### Calculated elastic constant C33, volume per atom and bulk modulus for crystals that contain indium

For 11 crystals that contain indium we calculated the elastic constant C33, volume per atom and bulk modulus with MACE-MPA-0 in MACE 0.3.16, and the table collects the results.

| crystal | C33 (GPa) | volume per atom (Å³) | bulk modulus (GPa) |
|---|---|---|---|
| ScInN2 (P4/nmm) | 257 | 12.282 | 165 |
| In2Cu2O5 (P6_3/mmc) | 133 | 13.163 | 125 |
| La2GaInO6 (R3) | 164 | 14.519 | 124 |
| InCo4Bi (P-6m2) | 245 | 14.547 | 119 |
| In2Cd3O6 (R3m) | 172 | 15.622 | 113 |
| In2NiCu2Au (P3m1) | 188 | 15.841 | 111 |
| Ba3In2O6 (I4/mmm) | 136 | 18.106 | 84 |
| In4AuPt (R-3m) | 103 | 23.686 | 65 |
| In4SbAsP2 (I-42m) | 70 | 29.513 | 54 |
| Al3GaIn3Sb7 (R3m) | 88 | 32.451 | 45 |
| In3AgSb2Se2 (P-4m2) | 43 | 32.619 | 41 |

If you sort the crystals by bulk modulus, the order by volume per atom is exactly the reverse, with no exceptions. A quick split helps here: the 3 crystals that contain antimony come to 47 GPa in mean bulk modulus, the others to 113 GPa.